### Crystals of two elements: density and volume per atom

For 12 crystals of two elements, we calculated density and volume per atom with r2SCAN+D4 in VASP. The results are in the table. Mean atomic masses come from the formulas, not from the calculations.

| crystal | structure | density (g/cm³) | volume per atom (Å³) | mean atomic mass (u) |
|---|---|---|---|---|
| CdO | P4_2/mnm | 6.3 | 17.0 | 64.20 |
| AlP | wurtzite | 2.4 | 20.3 | 28.98 |
| MgCl2 | R-3m | 2.4 | 22.2 | 31.74 |
| CdSe | NiAs type | 6.9 | 23.1 | 95.69 |
| InSe | NiAs type | 6.4 | 25.1 | 96.90 |
| SiSe2 | P3_221 | 4.1 | 25.1 | 62.01 |
| MgBr2 | CdI2 type | 3.8 | 26.8 | 61.37 |
| HgCl | I4/mmm | 7.1 | 27.5 | 118.02 |
| BaIn4 | I4/mmm | 6.6 | 29.9 | 119.32 |
| Bi2Se | P-3m1 | 8.8 | 31.2 | 165.64 |
| MgI2 | CdI2 type | 4.4 | 34.8 | 92.70 |
| HgI | I4/mmm | 7.5 | 36.3 | 163.75 |

Crystals with a higher mean atomic mass mostly have a larger volume per atom as well. The trend fails for CdSe and MgBr2. CdSe has the higher mean atomic mass of the two, 95.69 u against 61.37 u. Still, its volume per atom is smaller, at 23.1 Å³ against 26.8 Å³.